The table lists the degree of spin polarisation near the Fermi level and maximum atomic spin moment of 9 crystals of two elements, all calculated with PBE in Quantum ESPRESSO 7.5. Structural relaxation had been done beforehand with PBEsol.

```
crystal   structure  degree of spin polarisation (%)  max. spin moment of an atom (μB)
Co3Au    Cu3Au type                               74                               1.8
FeNi3          R-3m                               69                               2.5
FeCo4        I4/mmm                               63                               2.5
NiPt           Pmmn                               62                               0.8
MnHg      CsCl type                               62                               3.8
MnIr3      P6_3/mmc                               52                               2.1
Fe5Pt         P-3m1                               51                               2.8
Fe3Pt    Cu3Au type                               48                               2.7
CoCu           P3m1                               41                               1.7
```

No clear relation between the maximum atomic spin moment and the degree of spin polarisation near the Fermi level was seen in this table.